In the table, calculated values of the elastic constant C12, minimum optical phonon frequency, elastic constant C13 and elastic constant C11 are given for 9 crystals that contain molybdenum. The calculations were performed with UPET at the PET-MAD-S 1.6+D3(BJ) level.

```
crystal            C12 (GPa)  min. optical phonon at Γ (cm⁻¹)  C13 (GPa)  C11 (GPa)
MoAsF (R3m)            48.47                              184       17.4      128.8
MoAsBr (R3m)           50.69                              143       21.7      167.0
V2MoSiO10 (P-4)         1.93                              119       19.1      150.1
CaMoN2 (P6_3/mmc)     153.61                              118       87.1      435.4
Na2ZrMoO6 (R3)         90.02                               94       79.7      221.8
WMoSe2S2 (P-6m2)       61.03                               30       12.1      221.2
MoPBr (P6_3mc)         33.01                               26       16.1      167.8
MoTeSe (P-6m2)         16.36                               21       11.2      140.4
WMoTe4 (P-6m2)         25.80                               15        9.5      119.2
```

Among the crystals listed, the minimum optical phonon frequency is highest for MoAsF, at 184 cm⁻¹, and lowest for WMoTe4, at 15 cm⁻¹. The minimum optical phonon frequency and the elastic constant C13 are found to rise together in most cases. A departure from this tendency is seen for MoAsF and CaMoN2. Although the minimum optical phonon frequency of MoAsF (184 cm⁻¹) is higher than that of CaMoN2 (118 cm⁻¹), its elastic constant C13 is lower, at 17.4 GPa against 87.1 GPa. Although V2MoSiO10 and CaMoN2 have almost equal minimum optical phonon frequencies (119 cm⁻¹ and 118 cm⁻¹), a clear difference in the elastic constant C13 is found, with 19.1 GPa against 87.1 GPa.